**Fermi velocity and formation energy for a set of crystals of space group P4/mmm**

In this exercise we examine 11 crystals of space group P4/mmm. The table reports their Fermi velocity and formation energy, each calculated with HSE06 as implemented in the unnamed plane-wave code.

```
crystal,mean Fermi velocity (×10⁵ m/s),formation energy (eV/atom)
Ru2WMo,6.685,0.09
NbV3,4.448,0.08
NbAu3,7.340,-0.09
Ti2CuMo,4.327,-0.10
Ti2AlMo,4.873,-0.37
TaAu3,7.602,-0.05
Ti2NiMo,4.017,-0.24
Ti2NiW,4.741,-0.15
Rh2WMo,8.584,-0.22
TiAl,5.437,-0.45
Ti2GaMo,4.787,-0.42
```

For these crystals, knowing the Fermi velocity tells us little about the formation energy. The 6 crystals that contain titanium have a mean Fermi velocity of 4.697 ×10⁵ m/s, the others one of 6.932 ×10⁵ m/s.